How films that contain nickel differ in work function and density of states near the Fermi level

The table below lists the work function and density of states near the Fermi level of 9 films that contain nickel, all calculated with PBE in Quantum ESPRESSO. Before these calculations, the crystal structures had been relaxed with PBEsol.

| crystal | crystal structure | film | work function (eV) | DOS within 0.2 eV of the Fermi level (states/eV per atom) |
|---|---|---|---|---|
| NiPtIr(0001) | – | 13 Å, Ir at the surface | 5.505 | 1.48 |
| Ni3Se4(001) | C2/m | 5.3 Å | 5.117 | 0.83 |
| Ni4Au2SnBi(110) | – | 9 Å, Bi at the surface | 4.367 | 0.62 |
| NiAs2(100) | Pnnm | 7.1 Å | 4.780 | 0.49 |
| CoNiSi4(101) | P4/mmm | 12.3 Å | 4.890 | 0.26 |
| Ni2AuSn(110) | – | 9 Å, Sn at the surface | 4.739 | 0.63 |
| Fe3Ni2Pt3(111) | – | 8 Å, Pt at the surface | 5.212 | 0.80 |
| NiS(110) | rock salt | 13.2 Å | 4.932 | 0.80 |
| CoNiSi2(110) | Pmc2_1 | 8.2 Å | 4.462 | 0.42 |

Looking at density of states near the Fermi level alone, NiPtIr(0001) leads with 1.48 states/eV per atom, and CoNiSi4(101) trails with 0.26 states/eV per atom. Where the density of states near the Fermi level is higher, the work function is mostly larger too. Ni4Au2SnBi(110) and CoNiSi4(101) go against this tendency. Ni4Au2SnBi(110) has the higher density of states near the Fermi level (0.62 states/eV per atom against 0.26 states/eV per atom), yet its work function is smaller than that of CoNiSi4(101): 4.367 eV compared with 4.890 eV.